Here we compare 6 crystals of space group R3m that contain carbon in terms of their lattice parameter c and minimum optical phonon frequency. The values were computed with HSE06, using the unnamed plane-wave code. It should be kept in mind that the mean atomic mass follows from the formula alone and is not a computed result.

| crystal | c (Å) | mean atomic mass (u) | min. optical phonon at Γ (cm⁻¹) |
|---|---|---|---|
| Ti7NbC4 | 14.8523 | 39.67 | 201.19 |
| Ti7TaC4 | 14.8579 | 47.01 | 165.88 |
| TaMoCN | 15.3488 | 75.73 | 151.41 |
| V2GaC | 19.3681 | 45.90 | 128.11 |
| GaMo2C | 19.8615 | 68.41 | 116.42 |
| Ta2GaC | 20.6106 | 110.91 | 109.30 |

Sorting the crystals by lattice parameter c gives exactly the reverse of the order obtained by sorting them by minimum optical phonon frequency, without a single exception. The 3 crystals that contain gallium have a mean lattice parameter c of 19.9467 Å, the others one of 15.0197 Å. Of the crystals in the table, Ta2GaC has the largest lattice parameter c, at 20.6106 Å, and Ti7NbC4 the smallest, at 14.8523 Å.